Here we turn to 11 crystals of two elements, whose formation energy, maximum zone-centre phonon frequency without LO shift and minimum optical phonon frequency were calculated with r2SCAN+rVV10. All calculations were made in the unnamed code, and the table below sets out the results.

```json
[
  {"crystal": "SnTe (Pnma)", "formation energy (eV/atom)": -0.27, "max. phonon at Γ, no LO shift (cm⁻¹)": 148.5, "min. optical phonon at Γ (cm⁻¹)": 21.1},
  {"crystal": "SnSe (Pnma)", "formation energy (eV/atom)": -0.48, "max. phonon at Γ, no LO shift (cm⁻¹)": 193.2, "min. optical phonon at Γ (cm⁻¹)": 33.7},
  {"crystal": "CaCl2 (fluorite)", "formation energy (eV/atom)": -2.77, "max. phonon at Γ, no LO shift (cm⁻¹)": 204.3, "min. optical phonon at Γ (cm⁻¹)": 165.2},
  {"crystal": "Sc2Se3 (Pnma)", "formation energy (eV/atom)": -1.88, "max. phonon at Γ, no LO shift (cm⁻¹)": 278.1, "min. optical phonon at Γ (cm⁻¹)": 60.3},
  {"crystal": "MoTe2 (R3m)", "formation energy (eV/atom)": -0.30, "max. phonon at Γ, no LO shift (cm⁻¹)": 289.4, "min. optical phonon at Γ (cm⁻¹)": 120.3},
  {"crystal": "WSe2 (R3m)", "formation energy (eV/atom)": -0.61, "max. phonon at Γ, no LO shift (cm⁻¹)": 307.8, "min. optical phonon at Γ (cm⁻¹)": 176.4},
  {"crystal": "MoSe2 (R3m)", "formation energy (eV/atom)": -0.75, "max. phonon at Γ, no LO shift (cm⁻¹)": 352.4, "min. optical phonon at Γ (cm⁻¹)": 170.2},
  {"crystal": "ZnO (P4/nmm)", "formation energy (eV/atom)": -1.21, "max. phonon at Γ, no LO shift (cm⁻¹)": 591.6, "min. optical phonon at Γ (cm⁻¹)": -209.0},
  {"crystal": "Al2O3 (C2/m)", "formation energy (eV/atom)": -3.35, "max. phonon at Γ, no LO shift (cm⁻¹)": 847.6, "min. optical phonon at Γ (cm⁻¹)": 198.5},
  {"crystal": "BP (Fmm2)", "formation energy (eV/atom)": -0.06, "max. phonon at Γ, no LO shift (cm⁻¹)": 980.7, "min. optical phonon at Γ (cm⁻¹)": 286.8},
  {"crystal": "Se2C (rutile)", "formation energy (eV/atom)": 0.70, "max. phonon at Γ, no LO shift (cm⁻¹)": 1299.2, "min. optical phonon at Γ (cm⁻¹)": 34.0}
]
```

In this set of crystals, knowing the maximum zone-centre phonon frequency without LO shift tells us little about the formation energy. The two show no clear connection. The formation energy spans a range from -3.35 eV/atom for Al2O3 up to 0.70 eV/atom for Se2C. By convention, imaginary phonon frequencies are listed in the table as negative numbers. A structure with such a frequency is not stable in this form.